Using SIESTA with PBEsol, band gap, formation energy and effective electron mass were calculated for 9 crystals of space group P-3m1. The table gives the results. These calculations say nothing about whether every crystal here can be made. Several may exist only on paper.

```
crystal	band gap (eV)	formation energy (eV/atom)	electron mass (mₑ)
La2YScO6	1.4	-3.28	0.508
LaYO3	3.9	-3.63	1.022
Ba2SnS3	1.4	-1.73	0.337
CsKBr2	4.4	-2.04	0.369
HgPb2SeS2	0.3	-0.49	0.215
Sr3Hf2SnO9	4.2	-3.14	0.380
SrAg2S2	0.9	-1.00	0.146
Mg2SnS3	1.0	-1.23	0.366
Cs2GaCuCl6	0.9	-1.57	0.845
```

Broadly, where the formation energy is higher, the effective electron mass is smaller. Compare Cs2GaCuCl6 with CsKBr2. The formation energy of Cs2GaCuCl6 is -1.57 eV/atom, that of CsKBr2 -2.04 eV/atom, and yet the effective electron mass of Cs2GaCuCl6 (0.845 mₑ) is larger than that of CsKBr2 (0.369 mₑ). The 4 crystals that contain sulfur have a mean effective electron mass of 0.266 mₑ. The others average 0.625 mₑ.